**Computed transverse speed of sound, bulk modulus, longitudinal speed of sound and elastic constant C33 for a set of crystals of space group P4/mmm**

The table below lists the transverse speed of sound, bulk modulus, longitudinal speed of sound and elastic constant C33 of 12 crystals of space group P4/mmm, calculated with SevenNet-0 in SevenNet 0.13.0.

| crystal | transverse speed of sound (km/s) | bulk modulus (GPa) | longitudinal speed of sound (km/s) | C33 (GPa) |
|---|---|---|---|---|
| Zr2TeN | 2.93 | 143.0 | 5.65 | 371 |
| SrHf2PbO6 | 3.17 | 167.2 | 5.71 | 323 |
| Sr3Hf2NbO9 | 3.43 | 163.8 | 6.32 | 317 |
| BaHf2SnO6 | 3.19 | 169.4 | 5.87 | 314 |
| Sr2HfTaO6 | 3.07 | 162.5 | 5.84 | 309 |
| ZrNbPb2O6 | 2.70 | 160.3 | 5.45 | 291 |
| AlFeNi6 | 2.66 | 186.3 | 5.69 | 231 |
| Al2CuIrRu2 | 2.16 | 205.8 | 5.11 | 229 |
| TaCo2Ag | 1.87 | 169.6 | 4.31 | 229 |
| Ta3Nb | 0.86 | 191.7 | 3.78 | 224 |
| Ba2CoNiO5 | 2.48 | 101.3 | 4.98 | 163 |
| Cd2TeSe | 1.70 | 53.9 | 3.44 | 84 |

Crystals with a higher transverse speed of sound tend to have a higher longitudinal speed of sound as well, although the trend is not without exceptions. Zr2TeN and AlFeNi6 go against this tendency. Zr2TeN has the higher transverse speed of sound of the two (2.93 km/s against 2.66 km/s). Yet its longitudinal speed of sound is lower: 5.65 km/s against 5.69 km/s.

The mean transverse speed of sound is 3.21 km/s for the 4 entries that contain hafnium and 2.17 km/s for all other entries. Among the crystals in the table, Sr3Hf2NbO9 has the highest transverse speed of sound, at 3.43 km/s, and Ta3Nb has the lowest transverse speed of sound, at 0.86 km/s.